I run PBE calculations in GPAW for 8 crystals of space group Amm2, and the table shows the resulting band gaps. The geometries are those relaxed with PBEsol, a separate step with another method. Unlike the other columns, the mean atomic mass follows directly from the formula.

| crystal | mean atomic mass (u) | band gap (eV) |
|---|---|---|
| Al2B2AsP3 | 30 | 0.47 |
| Ti5NiSi2B | 41 | 0.00 |
| SrTi2SnO6 | 40 | 1.65 |
| ZrTeO5 | 43 | 0.26 |
| BaZr3Pb2O9 | 65 | 3.25 |
| ZrTeSe5 | 88 | 0.00 |
| ZrTeS5 | 54 | 0.00 |
| Si5C3 | 22 | 0.00 |

The band gap tells you little about the mean atomic mass here. The two show no clear link in this table. The mean band gap is 1.72 eV among the crystals that contain oxygen (there are 3) and 0.09 eV among the others.